Listed: densities of states near the Fermi level of 8 crystals of space group Fm-3m, computed with LDA in Quantum ESPRESSO. A separate r2SCAN relaxation preceded these calculations. No calculation was needed for the mean atomic mass, which follows directly from the formula.

| crystal | DOS within 0.2 eV of the Fermi level (states/eV per atom) | mean atomic mass (u) |
|---|---|---|
| Ni7Sb | 1.4 | 67 |
| Pd7Sb | 1.2 | 108 |
| Rb2WCl6 | 1.2 | 63 |
| Pt7Sb | 1.1 | 186 |
| Rb2CoF6 | 0.9 | 38 |
| K2PbIF6 | 0.8 | 53 |
| Ca3Al | 0.7 | 37 |
| Ca3Ga | 0.7 | 47 |

A higher density of states near the Fermi level mostly goes with a higher mean atomic mass here. The trend is not followed by Ni7Sb and Pt7Sb. The density of states near the Fermi level of Ni7Sb is higher (1.4 states/eV per atom, against 1.1 states/eV per atom for Pt7Sb), while the mean atomic mass of Ni7Sb, at 67 u, is lower than the 186 u of Pt7Sb. A mean density of states near the Fermi level of 1.2 states/eV per atom is found for the 3 crystals that contain antimony, against 0.9 states/eV per atom for the rest.